## Crystals that contain copper: Fermi velocity and Drude plasma energy

Here we look at 10 crystals that contain copper. For each one, the table gives the Fermi velocity and Drude plasma energy, calculated with r2SCAN using the unnamed plane-wave code.

```
crystal,structure,mean Fermi velocity (×10⁵ m/s),Drude plasma energy (eV)
ZrAlCu2,Heusler,7.71,5.5
Ta2CuRu,Cmmm,5.05,5.8
TiAlCuIr,F-43m,2.98,3.9
HfInCu2,Heusler,7.80,5.6
AlCu2Ru,Heusler,3.96,4.9
CuRh,Pmmn,2.54,5.1
ZnCu,Pmma,12.47,9.6
Cu3Au,Cu3Au type,9.00,7.6
TiCu3,Fm-3m,3.51,4.4
AlCu3,Pmmm,10.51,8.6
```

The Fermi velocity runs from 2.54 ×10⁵ m/s for CuRh up to 12.47 ×10⁵ m/s for ZnCu. Crystals with a higher Fermi velocity mostly have a higher Drude plasma energy as well. TiCu3 and CuRh go against this. With 3.51 ×10⁵ m/s, TiCu3 has the higher Fermi velocity (for CuRh it is 2.54 ×10⁵ m/s), but the Drude plasma energy of TiCu3, 4.4 eV, is lower than that of CuRh, 5.1 eV.